The numbers below are calculated, not measured: density, Young's modulus, mean nearest-neighbour distance and elastic constant C44 for 12 crystals that contain yttrium, obtained with SevenNet-l3i5 in SevenNet.

| crystal | structure | density (g/cm³) | Young's modulus (GPa) | mean nearest-neighbour distance (Å) | C44 (GPa) |
|---|---|---|---|---|---|
| YGaTl | P-62m | 8.322 | 32.8 | 2.951 | 12 |
| BaYAs | I4/mmm | 5.697 | 58.1 | 2.977 | 14 |
| Y4As2S3 | P-6m2 | 4.314 | 62.5 | 2.757 | 22 |
| YCu | CsCl type | 6.016 | 64.4 | 3.012 | 23 |
| Lu2YF9 | P-3m1 | 5.914 | 115.3 | 2.220 | 25 |
| YNiSb | half-Heusler | 6.951 | 93.1 | 2.754 | 26 |
| YP | rock salt | 4.351 | 124.8 | 2.839 | 40 |
| La5YO9 | P3m1 | 6.351 | 77.7 | 2.406 | 53 |
| YAlO3 | R3 | 4.381 | 174.8 | 1.995 | 58 |
| YSc2AlO6 | P-6m2 | 3.981 | 134.0 | 2.033 | 67 |
| NaYGe2O6 | P4/mmm | 5.452 | 254.8 | 2.026 | 107 |
| YScAl2O6 | P-3m1 | 4.165 | 220.4 | 1.935 | 128 |

The highest elastic constant C44 in the table belongs to YScAl2O6 (128 GPa). The lowest belongs to YGaTl (12 GPa). There is a general tendency for the elastic constant C44 to be higher when the Young's modulus is higher, but it is a tendency, not a strict rule. For Lu2YF9 and La5YO9, the Young's modulus is 115.3 GPa and 77.7 GPa, and the elastic constant C44 is 25 GPa and 53 GPa. Here the crystal with the higher Young's modulus has the lower elastic constant C44, against the tendency. The 5 crystals that contain oxygen have a mean elastic constant C44 of 83 GPa, and the rest have a mean of 23 GPa.